**Crystals that contain cadmium and their mean nearest-neighbour distance and band gap**

For 10 crystals that contain cadmium, the mean nearest-neighbour distance and band gap were calculated with r2SCAN+D3(BJ) using the unnamed plane-wave code and are given below. Unlike the other columns, the mean atomic mass is derived directly from the formula rather than calculated.

| crystal | structure | mean nearest-neighbour distance (Å) | band gap (eV) | mean atomic mass (u) |
|---|---|---|---|---|
| CdF2 | fluorite | 2.3265 | 3.83 | 50.1 |
| CdHg4Te4Se | R3m | 2.7757 | 0.00 | 150.4 |
| CdSnO2 | Pm | 2.1335 | 0.69 | 65.8 |
| CdSe | zinc blende | 2.6415 | 1.08 | 95.7 |
| CdCl2 | P-4m2 | 2.4821 | 3.50 | 61.1 |
| MgZnCd2TeSe3 | P1 | 2.5363 | 1.67 | 84.9 |
| Ga2CdPb2 | Cmmm | 2.8759 | 0.00 | 133.3 |
| Mg2ZnCdTe4 | Pm | 2.7163 | 2.07 | 92.1 |
| Ga2CdSb2 | Cmmm | 2.8367 | 0.00 | 99.1 |
| TiCd2SiO6 | Fm-3m | 1.9496 | 1.19 | 39.7 |

Crystals with a larger band gap tend to have a lower mean atomic mass. An exception is formed by CdCl2 and TiCd2SiO6: CdCl2 has the larger band gap (3.50 eV against 1.19 eV), yet its mean atomic mass is higher (61.1 u against 39.7 u).